### Maximum atomic spin moments of crystals of three elements

For 7 crystals of three elements I computed the maximum atomic spin moments with r2SCAN in VASP, and the results are collected in the table below. The geometries used here come from an earlier relaxation with PBE+U. The mean atomic mass column comes straight from the chemical formula rather than from the calculations.

| crystal | mean atomic mass (u) | max. spin moment of an atom (μB) |
|---|---|---|
| RbCoF3 (P-3m1) | 40.3 | 2.8 |
| BaMnF5 (P2_12_12_1) | 41.0 | 3.8 |
| Mn2OF3 (Imma) | 30.5 | 4.5 |
| Co2Re2O7 (R-3m) | 54.8 | 2.7 |
| KCo4F13 (I-4) | 29.0 | 3.1 |
| NaFeF4 (P2_1/c) | 25.8 | 4.2 |
| V4Pb3O13 (R3m) | 51.7 | 0.0 |

Of all the entries, Mn2OF3 shows the largest maximum atomic spin moment (4.5 μB) and V4Pb3O13 the smallest (0.0 μB). As a rough rule in this table, the maximum atomic spin moment is smaller for crystals whose mean atomic mass is higher, although not every pair follows it. One pair that goes against the trend is BaMnF5 and RbCoF3. The mean atomic mass is 41.0 u for BaMnF5 and 40.3 u for RbCoF3, while the maximum atomic spin moment is 3.8 μB and 2.8 μB, so the maximum atomic spin moment of BaMnF5 is larger despite its higher mean atomic mass.